I calculated the mean nearest-neighbour distance and formation energy of 10 crystals with the cubic perovskite structure that contain oxygen with PBEsol, using VASP, and collect the results in the table below. The mean atomic mass is given for reference and comes from the chemical formula, not from any calculation.

| crystal | mean atomic mass (u) | mean nearest-neighbour distance (Å) | formation energy (eV/atom) |
|---|---|---|---|
| YBO3 | 29.5 | 1.865 | -2.4695 |
| YAlO3 | 32.8 | 1.991 | -3.3433 |
| LuCuO3 | 57.3 | 2.013 | -1.7974 |
| ErVO3 | 53.2 | 2.041 | -2.9054 |
| YGaO3 | 41.3 | 2.053 | -2.5744 |
| BaCrO3 | 47.5 | 2.103 | -2.4366 |
| TiBiO3 | 61.0 | 2.123 | -2.1012 |
| MgPbO3 | 55.9 | 2.256 | -0.8892 |
| CdPbO3 | 73.5 | 2.262 | -0.5042 |
| BaBiO3 | 78.9 | 2.363 | -1.8893 |

The mean nearest-neighbour distance ranges from 1.865 Å for YBO3 to 2.363 Å for BaBiO3. The mean nearest-neighbour distance and the mean atomic mass broadly go together in this table. A larger mean nearest-neighbour distance usually comes with a higher mean atomic mass. I find a departure from this tendency in BaCrO3 and LuCuO3. The mean nearest-neighbour distance is 2.103 Å for BaCrO3 and 2.013 Å for LuCuO3, so it is larger for BaCrO3, yet the mean atomic mass of BaCrO3, 47.5 u, is lower than the 57.3 u of LuCuO3. The series YBO3 1.865 Å, YAlO3 1.991 Å, YGaO3 2.053 Å differs only in one element, taken down a group, and the mean nearest-neighbour distance rises monotonically along it.